### Record of volume per atom, density and formation energy for crystals that contain silicon

This entry records the volume per atom, density and formation energy of 10 crystals that contain silicon. The values came from PBE calculations run in GPAW 26.7.0. The column for mean atomic mass came from the chemical formula alone, not from any calculation.

```
crystal      structure  volume per atom (Å³)  mean atomic mass (u)  density (g/cm³)  formation energy (eV/atom)
Si5Ge2Sn            Pm                22.948                    51              3.7                        0.07
NbSi3Ge2C2        P3m1                14.533                    43              4.9                        0.14
SiGe3C2S2O2         P1                17.694                    37              3.4                       −0.33
Co3NiSi4            R3                11.063                    43              6.5                       −0.55
HfVCo2Si2       Pmc2_1                13.355                    67              8.4                       −0.70
Si5Pb             P2/m                23.172                    58              4.2                        0.20
Si2GeSn2C3          Cm                16.178                    50              5.2                        0.56
Si6Sn5C             Cm                22.291                    65              4.8                        0.28
TiPtSi            Pnma                15.034                    90             10.0                       −0.99
ZnSiO3             R-3                 9.364                    28              5.0                       −2.07
```

Crystals with a larger volume per atom mostly had a lower density. One case ran the other way: TiPtSi, with the larger volume per atom (15.034 Å³ against 9.364 Å³ for ZnSiO3), had a density of 10.0 g/cm³, higher than the 5.0 g/cm³ of ZnSiO3. Although TiPtSi had the larger volume per atom, it was the denser of the two. Its atoms were heavier on average, 90 u compared with 28 u for ZnSiO3, and density is mean atomic mass divided by volume per atom. That explained it fully. For Si5Pb and SiGe3C2S2O2 the tendency did not hold either. The volume per atom was 23.172 Å³ for Si5Pb and 17.694 Å³ for SiGe3C2S2O2, so the volume per atom of Si5Pb was larger. The density was 4.2 g/cm³ for Si5Pb and 3.4 g/cm³ for SiGe3C2S2O2, so the density of Si5Pb was higher. The mean atomic mass of Si5Pb was 58 u, that of SiGe3C2S2O2 37 u. This higher mass outweighed the larger volume per atom of Si5Pb, so Si5Pb came out denser. Density being mean atomic mass over volume per atom, nothing else was needed to explain it.